The table below lists the density of states near the Fermi level and work function of 15 films with (110) faces that contain ruthenium, all calculated with r2SCAN in VASP. Before these calculations, the structures had been relaxed with another method, PBE.

```
crystal	crystal structure	film	DOS within 0.2 eV of the Fermi level (states/eV per atom)	work function (eV)
NiPtRu2(110)	P4mm	7.6 Å	1.28	5.1
NiCuRu(110)	I4mm	3.7 Å	1.41	4.9
AlRu(110)	CsCl type	10.6 Å	0.93	4.8
TiTaRu2(110)	–	9 Å, Ta at the surface	0.53	4.8
Fe2NiRu(110)	P4/mmm	4.2 Å	0.79	4.8
AlAgRhRu(110)	F-43m	8.7 Å	1.34	4.7
TiRu(110)	CsCl type	8.7 Å	0.64	4.7
FeRu2Si(110)	Heusler	8.3 Å	0.73	4.7
Al3NiRu(110)	I4mm	8.7 Å	0.42	4.6
TiAlRu2(110)	–	9 Å, Al at the surface	0.47	4.6
ScNbRu2(110)	–	9 Å, Nb at the surface	0.73	4.6
TaNbRu2(110)	P4/mmm	4.3 Å	1.13	4.4
ScTiRu2(110)	–	9 Å, Ti at the surface	0.77	4.4
TiNbRu2(110)	P4/mmm	4.4 Å	0.83	4.3
ScRu(110)	CsCl type	18.2 Å	0.84	4.1
```

There is no obvious tendency connecting density of states near the Fermi level and work function in this table, so one cannot be used to guess the other. Averaged over the 5 crystals that contain titanium, the density of states near the Fermi level is 0.65 states/eV per atom. For the remaining crystals the average is 0.96 states/eV per atom.